Computed mean nearest-neighbour distance and birefringence of crystals that contain hydrogen

For 9 crystals that contain hydrogen, the table gives mean nearest-neighbour distance and birefringence. The values come from PBEsol calculations run in the unnamed code.

```
crystal	structure	mean nearest-neighbour distance (Å)	birefringence, extraordinary less ordinary index
Ca2H3NO6	P-62m	1.3175	-0.112
TaNbH2O6	R-3	1.5616	-0.018
Li4HN	I4_1/a	1.9261	-0.142
La2HSeSF	P-6m2	2.5949	-0.003
La2HSe2F	P-6m2	2.6197	0.022
K2HF	P4/mmm	2.7039	-0.010
KH	rock salt	2.8025	0.000
RbH	rock salt	2.9634	0.000
CsH	rock salt	3.1270	0.000
```

Of all entries, CsH has the largest mean nearest-neighbour distance (3.1270 Å) and Ca2H3NO6 the smallest (1.3175 Å). As a rule, the entries with a larger mean nearest-neighbour distance are also those with a higher birefringence. KH and La2HSe2F go against this: KH has the larger mean nearest-neighbour distance of the two (2.8025 Å against 2.6197 Å), yet its birefringence is lower, 0.000 against 0.022. KH 2.8025 Å, RbH 2.9634 Å, CsH 3.1270 Å: one element steps down its group, and the mean nearest-neighbour distance goes up with each step.